We calculated the Fermi velocity and volume per atom of 12 crystals of three elements with r2SCAN, using GPAW, and the results are listed below.

```
crystal                mean Fermi velocity (×10⁵ m/s)  volume per atom (Å³)
InIrBi (half-Heusler)                           7.050                  23.0
CaAlSi (P-6m2)                                  6.793                  22.4
KZn2Ga (F-43m)                                  8.172                  21.1
ScAlAu2 (Heusler)                               7.369                  17.6
ZrMoSi2 (Pmm2)                                  5.473                  16.5
TiNbGe2 (Cmmm)                                  4.384                  16.4
LiAg2Ge (Heusler)                              10.783                  16.2
NiCu2Sn (P-6m2)                                 5.912                  15.7
TiInNi2 (Heusler)                               3.085                  13.9
TiVSi2 (Pmmm)                                   4.135                  13.6
Li2GaRh (F-43m)                                 8.201                  13.2
WMoC2 (R-3m)                                    6.416                  10.4
```

The largest volume per atom in the table belongs to InIrBi (23.0 Å³). The smallest volume per atom belongs to WMoC2 (10.4 Å³). Knowing the volume per atom of one of these crystals tells you little about its Fermi velocity. Compare ZrMoSi2 and LiAg2Ge. Their volume per atom is close (16.5 Å³ versus 16.2 Å³), while their Fermi velocity is not (5.473 ×10⁵ m/s versus 10.783 ×10⁵ m/s).